Here we turn to 16 crystals of four elements. Their minimum direct gap and density, as listed in the table, come from calculations with PBE performed in VASP.

| crystal | structure | minimum direct gap (eV) | density (g/cm³) |
|---|---|---|---|
| CsLiNb2O6 | R3 | 3.980 | 3.958 |
| Sr2NbInO6 | Fm-3m | 3.670 | 5.666 |
| BaCaHf2O6 | Fm-3m | 3.603 | 7.305 |
| LaNbPb2O6 | Amm2 | 2.939 | 6.599 |
| Sr2ZrSnO6 | Amm2 | 2.731 | 5.612 |
| Mg4CdSe4S | Imm2 | 2.162 | 3.473 |
| Y2GaBN4 | Pm | 1.987 | 5.326 |
| SrAl4PbTe8 | P422 | 1.650 | 5.038 |
| Mg2PbSe2S | P-3m1 | 1.546 | 5.425 |
| Ca4BiAsO | I4mm | 1.257 | 4.305 |
| SrSn2PbO6 | I4mm | 0.913 | 7.385 |
| MgCdCo4O8 | F-43m | 0.593 | 5.785 |
| Al5InSb5As | Cm | 0.504 | 4.312 |
| Mg2Cd3Hg3Te8 | P222 | 0.387 | 5.789 |
| GeSn3TeS7 | R3m | 0.342 | 4.351 |
| LuSc6AlN8 | Pmm2 | 0.161 | 5.296 |

Ordering the crystals by minimum direct gap does not bring any clear order into their values of density. Consider Sr2NbInO6 and BaCaHf2O6. Their minimum direct gap is practically the same, 3.670 eV against 3.603 eV, but their density is not, at 5.666 g/cm³ against 7.305 g/cm³. Of the crystals listed, CsLiNb2O6 has the largest minimum direct gap, at 3.980 eV, and LuSc6AlN8 the smallest, at 0.161 eV.